Computed band gaps for a set of crystals that contain arsenic

The table below collects the calculated band gaps of 6 crystals that contain arsenic, obtained with PBE+D3 in PySCF 2.15.1. The crystal structures had been relaxed with PBE before these calculations. Mean atomic masses are taken from the formula rather than from the calculations.

| crystal | band gap (eV) | mean atomic mass (u) |
|---|---|---|
| Al2Ga2SbAs3 (Cmm2) | 0.360 | 67.49 |
| Ga2AsP (P3m1) | 0.657 | 61.34 |
| AlInAsP (Pmm2) | 0.896 | 61.92 |
| Al4SbAs3 (Pmm2) | 0.949 | 56.81 |
| Al12Sb2As9P (Pm) | 1.326 | 53.02 |
| Al2AsP (P3m1) | 1.779 | 39.96 |

Where the mean atomic mass is higher, the band gap is usually smaller. One exception is AlInAsP: its mean atomic mass is higher than that of Ga2AsP (61.92 u against 61.34 u), yet its band gap, 0.896 eV, is larger than that of Ga2AsP, 0.657 eV.